Density of states near the Fermi level and volume per atom for a set of crystals that contain hafnium

Below are density of states near the Fermi level and volume per atom of 9 crystals that contain hafnium. They come from r2SCAN calculations run in VASP. The mean atomic mass column is derived from the formula alone.

| crystal | DOS within 0.2 eV of the Fermi level (states/eV per atom) | mean atomic mass (u) | volume per atom (Å³) |
|---|---|---|---|
| MgHf4Pt (C2/m) | 0.61 | 155.6 | 20.17 |
| Zr2HfPdSi4 (Pm) | 0.46 | 72.5 | 17.18 |
| ZrHfV2Si4 (Pmm2) | 0.43 | 60.5 | 15.62 |
| Hf2V2Si3Ge (Pm) | 0.49 | 77.0 | 15.38 |
| HfNbC2 (P-6m2) | 0.50 | 73.9 | 11.77 |
| HfMoC2 (R-3m) | 0.30 | 74.6 | 11.26 |
| HfTiNb2N4 (P2/m) | 0.40 | 58.5 | 10.65 |
| Hf2TiVN4 (P4mm) | 0.49 | 64.0 | 10.52 |
| HfNb2V2N5 (R3m) | 0.59 | 53.6 | 10.08 |

No clear pattern links the mean atomic mass to the density of states near the Fermi level in this set. The highest density of states near the Fermi level belongs to MgHf4Pt. The lowest belongs to HfMoC2.